Listed here are 16 crystals of space group P3m1 that contain nitrogen together with their Debye temperature and volume per atom. All values were obtained from PBE calculations carried out in Quantum ESPRESSO.

| crystal | elastic Debye temperature (K) | volume per atom (Å³) |
|---|---|---|
| AlGa2N3 | 677.1 | 11.41 |
| YScInN3 | 552.9 | 13.07 |
| YGaN2 | 366.8 | 15.13 |
| AlIn3N4 | 430.6 | 14.61 |
| ScGaInN3 | 550.0 | 11.40 |
| YScGaN3 | 480.9 | 11.96 |
| ScAlInN3 | 665.5 | 10.99 |
| MgSiN2 | 773.8 | 11.10 |
| B2PN | 1217.5 | 8.85 |
| ZnSiN2 | 664.1 | 10.77 |
| ScGaN2 | 511.1 | 13.18 |
| GaInN2 | 456.8 | 13.84 |
| ScInN2 | 413.6 | 15.21 |
| Ga3AlN4 | 661.1 | 11.49 |
| MgGeN2 | 586.2 | 12.32 |
| AlB2PN2 | 995.1 | 9.56 |

There is a general tendency for the Debye temperature to be lower when the volume per atom is larger. Against this tendency, the Debye temperature of AlGa2N3 is higher than that of ZnSiN2, 677.1 K as opposed to 664.1 K, even though AlGa2N3 has the larger volume per atom of the two (11.41 Å³ as opposed to 10.77 Å³). Of the crystals listed, B2PN has the highest Debye temperature, at 1217.5 K, and YGaN2 has the lowest, at 366.8 K.